The volume per atom, density and effective hole mass in this table belong to 12 crystals that contain titanium and result from calculations with r2SCAN+D3(BJ) in the unnamed code. The mean atomic mass is not a result of the calculations. It follows directly from the formula.

```
crystal       structure  volume per atom (Å³)  density (g/cm³)  hole mass (mₑ)  mean atomic mass (u)
TiSnSe2S2          P3m1                22.684              4.7           0.202                 64.77
Zr3TiSe4S4           Cm                23.530              4.5           0.291                 63.81
ZrHf2TiS8          P2/m                21.674              4.8           0.739                 62.71
TiPBr              P3m1                21.841              4.0           0.949                 52.91
ZrHf2TiO8           R3m                10.371              8.3           0.745                 52.01
ZrHf2TiO8           I-4                10.861              8.0           1.670                 52.01
ZrHfTi2S8           P-1                20.841              4.1           0.654                 51.83
KTi2BiO6           C2/m                16.134              4.5           0.681                 43.98
Na2La2Ti3O10     I4/mmm                12.272              5.0           1.639                 36.91
ZrTiZn2O6          C2/m                12.310              4.9           0.922                 36.58
TiZnO3             C2/m                11.132              4.8           0.866                 32.25
TiSiO4             Cmmm                 9.021              4.3           1.735                 23.32
```

You can see a tendency for the volume per atom to be smaller where the effective hole mass is larger. TiPBr does not fit this tendency: its effective hole mass is larger than that of ZrHf2TiO8 (R3m) (0.949 mₑ against 0.745 mₑ), yet its volume per atom is larger, 21.841 Å³ against 10.371 Å³. TiSiO4 has the largest effective hole mass in the table, 1.735 mₑ, and TiSnSe2S2 has the smallest, 0.202 mₑ. ZrHf2TiS8 and ZrHf2TiO8 (R3m) have nearly the same effective hole mass (0.739 mₑ and 0.745 mₑ) but clearly different volumes per atom: 21.674 Å³ and 10.371 Å³.